Minimum direct gap and density across crystals that contain scandium

This page lists the minimum direct gap and density of 9 crystals that contain scandium. I calculated all values with r2SCAN in GPAW 26.7.0.

| crystal | minimum direct gap (eV) | density (g/cm³) |
|---|---|---|
| ScRhTe (half-Heusler) | 0.800 | 7.4 |
| LaScAlN3 (P3m1) | 0.901 | 5.6 |
| ScZn4AlO7 (P6_3/mmc) | 2.414 | 5.1 |
| ScAlO3 (P4/mbm) | 2.659 | 4.2 |
| Ba2ScNbO6 (Fm-3m) | 3.209 | 6.0 |
| Na2LiScCl6 (Fm-3m) | 4.244 | 2.1 |
| YScSi2O7 (C2) | 5.537 | 3.7 |
| KNa2ScF6 (Fm-3m) | 6.025 | 2.3 |
| NaScF4 (R-3m) | 6.919 | 3.3 |

Where the minimum direct gap is larger, the density is usually lower. One exception is Ba2ScNbO6: its minimum direct gap is larger than that of ScZn4AlO7 (3.209 eV against 2.414 eV), yet its density is higher (6.0 g/cm³ against 5.1 g/cm³).